The lattice parameter a, minimum optical phonon frequency and elastic constant C11 of 8 crystals of space group Pm-3n were calculated with MACE-MPA-0 in MACE and are gathered in the table that follows.

\begin{tabular}{lrrr}
\hline
crystal & a (Å) & min. optical phonon at Γ (cm⁻¹) & C11 (GPa) \\
\hline
Hf3Pt & 5.40 & 16.1 & 203 \\
NbMo3 & 5.14 & 68.3 & 270 \\
Ta3Ir & 5.14 & 78.0 & 490 \\
AgMo3 & 5.04 & 73.1 & 413 \\
TiMo3 & 5.02 & 71.0 & 352 \\
TcW3 & 4.98 & 79.1 & 584 \\
MnW3 & 4.91 & 32.4 & 277 \\
NiMo3 & 4.90 & 89.1 & 458 \\
\hline
\end{tabular}

No crystal here exceeds TcW3 in elastic constant C11, and none falls below Hf3Pt, whose value of 203 GPa compares with 584 GPa for TcW3. Sorting the table by minimum optical phonon frequency shows the elastic constant C11 changing in the same direction in most cases, if not in all. Not every pair follows it, however. For NbMo3 the minimum optical phonon frequency is 68.3 cm⁻¹ and for MnW3 it is 32.4 cm⁻¹, so NbMo3 has the higher minimum optical phonon frequency, but its elastic constant C11 of 270 GPa is lower than the 277 GPa found for MnW3.